We calculated the density, lattice thermal conductivity at 300 K and mean nearest-neighbour distance of 6 crystals of space group P-43m that contain sulfur using PET-MAD-S 1.6 as implemented in UPET, and the results are collected in the following table.

```
crystal,density (g/cm³),lattice thermal conductivity at 300 K (W/(m K)),mean nearest-neighbour distance (Å)
Mg3ZnS4,2.53,20.7,2.390
Zn4SeS3,4.45,20.6,2.356
MgZn3S4,3.56,19.9,2.354
Zn4Se3S,5.02,18.6,2.395
Zn4TeS3,4.64,14.8,2.395
Zn4Te3S,5.38,12.9,2.489
```

A higher density is mostly found in crystals whose mean nearest-neighbour distance is also larger. For Mg3ZnS4 and Zn4SeS3 the tendency does not hold. With 2.390 Å, the mean nearest-neighbour distance of Mg3ZnS4 is larger than the 2.356 Å of Zn4SeS3, yet its density, 2.53 g/cm³, is lower than 4.45 g/cm³. The largest mean nearest-neighbour distance in the table is found for Zn4Te3S, at 2.489 Å, and the smallest for MgZn3S4, at 2.354 Å. While the mean nearest-neighbour distance hardly differs between Mg3ZnS4 (2.390 Å) and Zn4Se3S (2.395 Å), the density does, being 2.53 g/cm³ for the former and 5.02 g/cm³ for the latter.